Elastic constant C12, effective electron mass, minimum direct gap and formation energy, crystals of space group P3m1

Listed here are 16 crystals of space group P3m1 and their elastic constant C12, effective electron mass, minimum direct gap and formation energy, each value calculated by VASP with PBE.

```
crystal,C12 (GPa),electron mass (mₑ),minimum direct gap (eV),formation energy (eV/atom)
LaLuSO2,57,0.53,2.770,-2.778
Ba2SrTi3O9,68,1.31,2.620,-3.113
YScGaN3,131,0.37,1.830,-1.132
ScAl2InN4,104,0.27,1.598,-0.981
Zn5CdSe2S4,46,0.13,1.282,-0.726
AlBP2,45,0.29,1.207,-0.218
TiHgN2,108,0.45,1.144,-0.220
Li3LaSbP,19,0.35,0.990,-0.933
AlGa5As2P4,36,0.22,0.803,-0.262
YAlIn2N4,89,0.13,0.743,-0.568
ZnCd2HgS4,43,0.09,0.615,-0.522
Mg2Hg2SeS3,43,0.09,0.527,-0.741
AlGa5As5P,41,0.05,0.488,-0.364
ZnHgS2,43,0.06,0.374,-0.422
Cd2HgS3,42,0.05,0.354,-0.462
K2Pb2SbP,12,0.27,0.305,-0.276
```

Minimum direct gap tends to be larger where elastic constant C12 is higher. One exception: the elastic constant C12 of ZnHgS2 is higher than that of Li3LaSbP, 43 GPa against 19 GPa, yet its minimum direct gap, 0.374 eV, is smaller than 0.990 eV. The elastic constant C12 of YScGaN3, 131 GPa, is the highest in the table. That of K2Pb2SbP, 12 GPa, is the lowest. For the 4 crystals that contain nitrogen, mean elastic constant C12 is 108 GPa. For all others it is 41 GPa.